**How crystals of space group Pm that contain boron compare: bulk modulus, density and Young's modulus**

This table covers 12 crystals of space group Pm that contain boron. Its columns show the bulk modulus, density and Young's modulus. Each value is the result of a calculation with PET-OMat-S, done in UPET.

| crystal | bulk modulus (GPa) | density (g/cm³) | Young's modulus (GPa) |
|---|---|---|---|
| Sc3B5P8 | 66.9 | 3.01 | 127.07 |
| In3BP4 | 67.3 | 4.49 | 57.98 |
| In3BAs4 | 55.4 | 5.41 | 69.44 |
| In3BSb4 | 44.1 | 5.60 | 56.72 |
| MnFe3B4 | 238.1 | 6.82 | 369.49 |
| MnFe2CoB4 | 251.5 | 6.95 | 375.04 |
| Nb3VB4 | 260.4 | 7.02 | 462.27 |
| Fe3NiB4 | 257.9 | 7.05 | 358.57 |
| CoPd3B4 | 206.8 | 8.75 | 155.40 |
| FeNi2OsB4 | 272.2 | 9.87 | 291.29 |
| Ta3VB4 | 276.9 | 12.16 | 503.16 |
| FePt3B4 | 241.7 | 13.86 | 146.47 |

FePt3B4 has the highest density in the table, at 13.86 g/cm³. Sc3B5P8 has the lowest, at 3.01 g/cm³. In most cases, the crystal with the higher density also has the higher bulk modulus. CoPd3B4 and MnFe2CoB4 go against the trend. The density is 8.75 g/cm³ for CoPd3B4 and 6.95 g/cm³ for MnFe2CoB4. But the bulk modulus is 206.8 GPa for CoPd3B4 and 251.5 GPa for MnFe2CoB4, so it is lower for CoPd3B4. The 3 crystals that contain indium have a mean density of 5.17 g/cm³. The others average 8.39 g/cm³. Look at In3BP4 4.49 g/cm³, In3BAs4 5.41 g/cm³, In3BSb4 5.60 g/cm³. Only one element changes, down a single group, and the density goes up every time.